### Table of volume per atom and density for elemental crystals

The table lists the volume per atom and density of 9 elemental crystals, as calculated with r2SCAN+D4 in VASP 6.6.1.

<table>
<tr><th>crystal</th><th>volume per atom (Å³)</th><th>density (g/cm³)</th></tr>
<tr><td>Li (P4_132)</td><td>22.7</td><td>0.51</td></tr>
<tr><td>Cs (fcc)</td><td>121.8</td><td>1.81</td></tr>
<tr><td>Ge (diamond)</td><td>22.6</td><td>5.33</td></tr>
<tr><td>I (Fmmm)</td><td>39.0</td><td>5.41</td></tr>
<tr><td>Sn (I4/mmm)</td><td>27.0</td><td>7.31</td></tr>
<tr><td>Lu (bcc)</td><td>29.4</td><td>9.87</td></tr>
<tr><td>Ag (bcc)</td><td>17.2</td><td>10.41</td></tr>
<tr><td>W (Pm-3m)</td><td>18.1</td><td>16.86</td></tr>
<tr><td>Pt (hcp)</td><td>15.3</td><td>21.12</td></tr>
</table>

Crystals with a larger volume per atom mostly have a lower density. One exception is given by I and Li, with values of volume per atom of 39.0 Å³ and 22.7 Å³ and values of density of 5.41 g/cm³ and 0.51 g/cm³. Here the crystal with the larger volume per atom, I, has the higher density. Density is mean atomic mass divided by volume per atom. For I, the mean atomic mass is 126.90 u, against 6.94 u for Li, and this difference outweighs the larger volume per atom of I. I is therefore the denser. The density is highest for Pt and lowest for Li, with values of 21.12 g/cm³ and 0.51 g/cm³ respectively.